Germanium-doped crystals that contain arsenic: substitution energy, change in volume per atom and distance to the site's neighbours

VASP calculations with PBEsol supplied the substitution energy, change in volume per atom and distance to the site's neighbours of the 9 germanium-doped crystals that contain arsenic tabulated below.

| crystal | crystal structure | defect | substitution energy (eV) | change in volume (%) | mean distance to neighbours (Å) |
|---|---|---|---|---|---|
| Al4BSbAs4 | Cm | Ge-doped, cell of 30 atoms | 1.1 | 0.2 | 2.55 |
| Ga2AsP | R3m | Ge-doped, cell of 32 atoms | 1.1 | 0.1 | 2.41 |
| Al2Ga3As2P3 | Cm | Ge-doped, cell of 30 atoms | 1.8 | 0.3 | 2.43 |
| Al2GaAs2P | P3m1 | Ge-doped, cell of 24 atoms | 1.7 | 0.3 | 2.45 |
| PbAs2O6 | P-31m | Ge-doped, cell of 27 atoms | 0.0 | -2.4 | 1.91 |
| AlGa5As4P2 | Pmm2 | Ge-doped, cell of 24 atoms | 1.4 | 0.7 | 2.44 |
| GaInAs2 | P3m1 | Ge-doped, cell of 36 atoms | 1.1 | -0.1 | 2.54 |
| GaInAsP | R3m | Ge-doped, cell of 32 atoms | 1.0 | -0.1 | 2.43 |
| Al4AsP3 | R3m | Ge-doped, cell of 32 atoms | 1.7 | 0.2 | 2.44 |

- Of the crystals listed, Ge-doped Al2Ga3As2P3 has the highest substitution energy, 1.8 eV, and Ge-doped PbAs2O6 the lowest, 0.0 eV.
- Crystals with a higher substitution energy tend to have a larger change in volume per atom as well.
- Compared with Ge-doped AlGa5As4P2, Ge-doped Al2Ga3As2P3 has a higher substitution energy, 1.8 eV against 1.4 eV. Even so, its change in volume per atom of 0.3 % is smaller than that of Ge-doped AlGa5As4P2, 0.7 %.
- Split by whether they contain aluminium, the crystals give mean substitution energies of 1.5 eV for the 5 that do and 0.8 eV for the others.

Neutral defects are assumed throughout, with energies for atoms exchanged with the pure elements.